Results for crystals that contain sulfur: minimum direct gap and formation energy

For 14 crystals that contain sulfur, the minimum direct gap and formation energy were calculated with PBEsol using GPAW, and the results are given below.

| crystal | structure | minimum direct gap (eV) | formation energy (eV/atom) |
|---|---|---|---|
| Ca2MgS3 | P-3m1 | 3.22 | -1.96 |
| SrMgS2 | R-3m | 3.08 | -1.79 |
| Zr3HfS8 | Pmm2 | 0.83 | -1.41 |
| Mg4Se3S | P-43m | 2.62 | -1.26 |
| Bi2SO2 | I4/mmm | 1.56 | -1.03 |
| Zn3SeS2 | I-4m2 | 1.70 | -0.77 |
| LiSbS2 | P-3m1 | 1.07 | -0.67 |
| Cd2SeS | P-4m2 | 0.69 | -0.60 |
| Zn6Te3Se2S | Pm | 0.91 | -0.53 |
| CdZnS2 | P-3m1 | 1.08 | -0.51 |
| CoSbS | P2_13 | 0.74 | -0.48 |
| GaCuS2 | R-3m | 1.37 | -0.41 |
| Ag4SO | P-43m | 0.80 | -0.01 |
| AgAuS | Cmcm | 0.36 | 0.06 |

The largest minimum direct gap in the table is found for Ca2MgS3 (3.22 eV), the smallest for AgAuS (0.36 eV). The minimum direct gap and the formation energy largely run in opposite directions: the higher the formation energy, the smaller the minimum direct gap in most cases.

An exception to this tendency is GaCuS2: its formation energy is higher than that of Zr3HfS8 (-0.41 eV/atom against -1.41 eV/atom), yet its minimum direct gap is larger (1.37 eV against 0.83 eV). Averaged over the 3 crystals that contain magnesium, the minimum direct gap is 2.97 eV. For the other crystals the average is 1.01 eV.